Elastic constant C33 and volume per atom across crystals of space group P3m1

Below are calculated elastic constant C33 and volume per atom for 16 crystals of space group P3m1. Method: PBEsol, program: unnamed code.

\begin{tabular}{lrr}
\hline
crystal & C33 (GPa) & volume per atom (Å³) \\
\hline
TiNb2MoN4 & 782 & 10.2 \\
Si5GeC6 & 528 & 10.6 \\
ZrHfNbN3 & 452 & 11.2 \\
ScAlN2 & 200 & 12.2 \\
Ti3VAl2N2 & 321 & 12.5 \\
AlGa2In3N6 & 312 & 13.2 \\
GaInN2 & 308 & 13.4 \\
Al6CoNiCu2 & 296 & 13.9 \\
TaWGe & 280 & 16.9 \\
Ga3InAs2N2 & 190 & 17.6 \\
Si11Pb & 158 & 21.3 \\
Zn3HgSeS3 & 129 & 21.4 \\
Hg4SeS3 & 90 & 26.2 \\
Ge2Sn & 111 & 26.7 \\
AlGaBi2 & 88 & 31.9 \\
NaSbTe2 & 24 & 38.2 \\
\hline
\end{tabular}

Elastic constant C33 and volume per atom tend to move in opposite directions here. The crystals with a higher elastic constant C33 mostly show a smaller volume per atom. Compare GaInN2 and ScAlN2: GaInN2 has an elastic constant C33 of 308 GPa and ScAlN2 one of 200 GPa, so GaInN2 has the higher elastic constant C33. Its volume per atom is larger, though: 13.4 Å³ for GaInN2, 12.2 Å³ for ScAlN2. The 7 crystals that contain nitrogen have a mean elastic constant C33 of 366 GPa, the others one of 189 GPa. Of all the crystals here, NaSbTe2 has the lowest elastic constant C33, 24 GPa, and TiNb2MoN4 the highest, 782 GPa.